Films with (110) faces and their work function, density of states near the Fermi level and mean nearest-neighbour distance

CP2K 2026.2 was used with PBE for all entries. The table holds work function, density of states near the Fermi level and mean nearest-neighbour distance. It covers 12 films with (110) faces.

| crystal | crystal structure | film | work function (eV) | DOS within 0.2 eV of the Fermi level (states/eV per atom) | mean nearest-neighbour distance (Å) |
|---|---|---|---|---|---|
| ZrHfC2(110) | P4/mmm | 11.6 Å | 4.238 | 0.2 | 2.285 |
| NiPdSiGe(110) | Pmm2 | 4.6 Å | 4.573 | 0.3 | 2.452 |
| GePb(110) | zinc blende | 6.8 Å | 4.586 | 0.4 | 2.817 |
| CoNi2RuSi4(110) | – | 8 Å, Co at the surface | 4.844 | 0.5 | 2.401 |
| TiN(110) | rock salt | 7.5 Å | 3.096 | 0.5 | 2.031 |
| GaAlAs2(110) | P4/mmm | 10.7 Å | 4.618 | 0.5 | 2.597 |
| Pt2W5Si5Ge3(110) | – | 12 Å, Pt at the surface | 5.129 | 0.5 | 2.607 |
| W(110) | bcc | 8.9 Å | 4.805 | 0.7 | 2.689 |
| AlNi2Pt(110) | – | 8 Å, Pt at the surface | 5.064 | 0.8 | 2.499 |
| WMoN(110) | I4_1md | 4.5 Å | 4.227 | 1.0 | 1.973 |
| V2N(110) | I4_1/amd | 4.2 Å | 3.703 | 1.2 | 1.901 |
| Ta(110) | bcc | 9.4 Å | 4.973 | 1.3 | 2.782 |

The top value of the mean nearest-neighbour distance belongs to GePb(110): 2.817 Å. The bottom value belongs to V2N(110): 1.901 Å. The work function tends to follow the mean nearest-neighbour distance. Crystals whose mean nearest-neighbour distance is larger mostly have a work function that is larger. GePb(110) and AlNi2Pt(110) break this trend. GePb(110) has the larger mean nearest-neighbour distance of the two, 2.817 Å against 2.499 Å. Yet its work function is smaller: 4.586 eV against 5.064 eV.